Calculated formation energy, band gap and density of crystals of space group Pm-3m that contain chlorine

For 10 crystals of space group Pm-3m that contain chlorine, the formation energy, band gap and density were calculated with PBE using Quantum ESPRESSO. The results are collected in the following table. Unlike the other columns, the mean atomic mass is derived from the formula alone and was not calculated.

| crystal | mean atomic mass (u) | formation energy (eV/atom) | band gap (eV) | density (g/cm³) |
|---|---|---|---|---|
| Ca3PCl3 | 37 | −2.057 | 1.85 | 2.3 |
| CsK3Cl4 | 49 | −1.970 | 4.62 | 2.3 |
| Rb4Br3Cl | 77 | −1.878 | 4.32 | 3.1 |
| K4Br3Cl | 54 | −1.875 | 4.46 | 2.5 |
| Na3LiCl4 | 27 | −1.820 | 5.16 | 2.1 |
| Na4Br3Cl | 46 | −1.694 | 4.25 | 2.9 |
| Li4Br3Cl | 38 | −1.669 | 5.19 | 3.1 |
| Li4H3Cl | 8 | −0.655 | 4.05 | 1.2 |
| Na4H3Cl | 16 | −0.542 | 3.35 | 1.5 |
| Ag4Br3Cl | 88 | −0.402 | 0.63 | 6.0 |

In general, the mean atomic mass is higher where the density is higher, with some exceptions. Not every pair follows the trend, however. Li4Br3Cl has a higher density than K4Br3Cl, with 3.1 g/cm³ compared with 2.5 g/cm³, but its mean atomic mass of 38 u is lower than the 54 u of K4Br3Cl. The atoms of K4Br3Cl occupy more room than those of Li4Br3Cl (36.426 Å³ against 20.008 Å³ per atom). This accounts for the lower density of K4Br3Cl, even though its atoms are heavier. Descending one group of the periodic table gives the series Li4Br3Cl 3.1 g/cm³, Na4Br3Cl 2.9 g/cm³, K4Br3Cl 2.5 g/cm³, Rb4Br3Cl 3.1 g/cm³, along which the density does not vary monotonically. The highest density in the table belongs to Ag4Br3Cl (6.0 g/cm³), the lowest to Li4H3Cl (1.2 g/cm³). Averaged over the 5 crystals that contain bromine, the density is 3.5 g/cm³. For the others, the average is 1.9 g/cm³.